Below are the maximum atomic orbital moment and maximum atomic spin moment of 12 point defects in crystals that contain tantalum. All values come from PBEsol+SOC calculations run in VASP. Before these calculations, all structures were relaxed with r2SCAN.

```
crystal      crystal structure                                      defect  max. orbital moment of an atom (μB)  max. spin moment of an atom (μB)
LiTaO3                     R3c                  Fe-doped, cell of 40 atoms                                0.256                               3.2
TaAl3                   I4/mmm                  Fe-doped, cell of 36 atoms                                0.138                               2.6
MgTa2O6               P4_2/mnm                  Cu-doped, cell of 36 atoms                                0.082                               0.6
Ba2LaTaO6                  R-3                  Mo-doped, cell of 40 atoms                                0.054                               0.7
Li3TaO4                  I-43m                  Zn-doped, cell of 32 atoms                                0.052                               0.4
YTaO4                     P2/c                  Ru-doped, cell of 24 atoms                                0.046                               1.9
Ta2O5                     Cmmm                  Cr-doped, cell of 28 atoms                                0.022                               1.0
TaGa2SbO8                 Cmmm                Ga vacancy, cell of 23 atoms                                0.009                               0.6
LaTaO4                  Cmc2_1                  Ba-doped, cell of 24 atoms                                0.006                               0.3
Ba3MgTaNbO9               P3m1  Ba vacancy (site 1 of 3), cell of 29 atoms                                0.004                               0.3
Ta3NbO10                    Cm                                       10% N                                0.003                               0.5
TaInO4                    P2/c                  Ge-doped, cell of 24 atoms                                0.001                               0.3
```

Ranked by maximum atomic orbital moment, Fe-doped LiTaO3 stands at the top with 0.256 μB and Ge-doped TaInO4 at the bottom with 0.001 μB. In general, the maximum atomic orbital moment is larger where the maximum atomic spin moment is larger, with some exceptions. For Ru-doped YTaO4 and Cu-doped MgTa2O6, things go the other way: Ru-doped YTaO4 leads in maximum atomic spin moment with 1.9 μB against 0.6 μB, but its maximum atomic orbital moment is smaller, at 0.046 μB compared with 0.082 μB. Another exception concerns the Ga vacancy in TaGa2SbO8 and Zn-doped Li3TaO4. With 0.6 μB against 0.4 μB, the Ga vacancy in TaGa2SbO8 has the larger maximum atomic spin moment of the two, but its maximum atomic orbital moment (0.009 μB) is smaller than that of Zn-doped Li3TaO4 (0.052 μB).